I calculated the formation energy and minimum direct gap of 9 crystals that contain aluminium with PBE in Quantum ESPRESSO, and the results are in the table below.

```
crystal            formation energy (eV/atom)  minimum direct gap (eV)
ScAlInBiO6 (R3)                       −2.1277                    3.253
LaScAl2O6 (P3m1)                      −2.7313                    3.035
Sc8AlInN10 (R-3m)                     −1.5801                    1.201
NbAlPb2O6 (Pmm2)                      −2.1215                    1.889
AlGa3In2N6 (P3m1)                     −0.3505                    0.532
Sc4AlInN6 (Pmmn)                      −1.3376                    0.964
Al3BN4 (Pm)                           −1.1554                    4.177
LaYAl2O6 (Imm2)                       −3.2660                    4.201
AlAuS2 (P6_3/mmc)                     −0.7275                    1.870
```

Crystals with a higher formation energy mostly have a smaller minimum direct gap. This does not hold for Al3BN4 and NbAlPb2O6. Although Al3BN4 has a higher formation energy, −1.1554 eV/atom against −2.1215 eV/atom, its minimum direct gap of 4.177 eV is larger than the 1.889 eV of NbAlPb2O6. The formation energy ranges from −3.2660 eV/atom for LaYAl2O6 to −0.3505 eV/atom for AlGa3In2N6.